Overview of density, lattice parameter a and phonon-limited hole mobility at 300 K in crystals with the half-Heusler structure that contain antimony

For 6 crystals with the half-Heusler structure that contain antimony, we calculated the density, lattice parameter a and phonon-limited hole mobility at 300 K with r2SCAN in VASP, and the results are collected below. Mobilities combine HSE06 bands (VASP) with GGA electron–phonon couplings (Quantum ESPRESSO).

| crystal | density (g/cm³) | a (Å) | hole mobility at 300 K (cm²/(V s)) |
|---|---|---|---|
| ScPdSb | 7.09 | 6.348 | 610.70 |
| LiZnSb | 5.05 | 6.345 | 423.40 |
| HfIrSb | 13.12 | 6.293 | 199.06 |
| TaRuSb | 11.49 | 6.158 | 117.09 |
| NbRuSb | 8.96 | 6.162 | 110.68 |
| TiIrSb | 10.38 | 6.140 | 86.32 |

There is a general tendency here: where the lattice parameter a is larger, the phonon-limited hole mobility at 300 K is usually higher as well. One exception is NbRuSb against TaRuSb: NbRuSb has the larger lattice parameter a (6.162 Å against 6.158 Å), yet its phonon-limited hole mobility at 300 K is lower, at 110.68 cm²/(V s) compared with 117.09 cm²/(V s). The lattice parameter a ranges from 6.140 Å for TiIrSb up to 6.348 Å for ScPdSb.